### Calculated elastic constant C12, density and formation energy for crystals of space group Pm-3m

Calculations with PBE in GPAW 26.7.0 gave the elastic constant C12, density and formation energy of 11 crystals of space group Pm-3m, which are collected in the table. PBE usually gives volumes slightly larger than measured, and so densities slightly too low.

| crystal | C12 (GPa) | density (g/cm³) | formation energy (eV/atom) |
|---|---|---|---|
| Ag4I3Cl | 28 | 6.353 | −0.307 |
| Sc3InN | 53 | 4.923 | −1.135 |
| Y4PN3 | 57 | 5.275 | −1.423 |
| Ta4C3N | 114 | 14.453 | −0.710 |
| CaB6 | 9 | 2.441 | −0.405 |
| Sc3GaSi | 4 | 3.153 | −0.183 |
| Ba4Se3S | 14 | 4.679 | −2.063 |
| Hf4C3N | 107 | 12.775 | −1.217 |
| Sc3GaC | 36 | 4.008 | −0.707 |
| Co3PbC | 121 | 11.040 | 0.247 |
| Ti4C3N | 124 | 4.997 | −1.120 |

In general, the elastic constant C12 is higher where the density is higher. One departure from this concerns Hf4C3N and Ti4C3N. Although the density of Hf4C3N is higher, at 12.775 g/cm³ against 4.997 g/cm³, its elastic constant C12 is lower, at 107 GPa against 124 GPa. The mean elastic constant C12 is 100 GPa among the 5 crystals that contain carbon and 28 GPa among the remainder. A nearly equal density (4.923 g/cm³ for Sc3InN, 4.997 g/cm³ for Ti4C3N) does not bring an equal elastic constant C12 here: the values are 53 GPa and 124 GPa.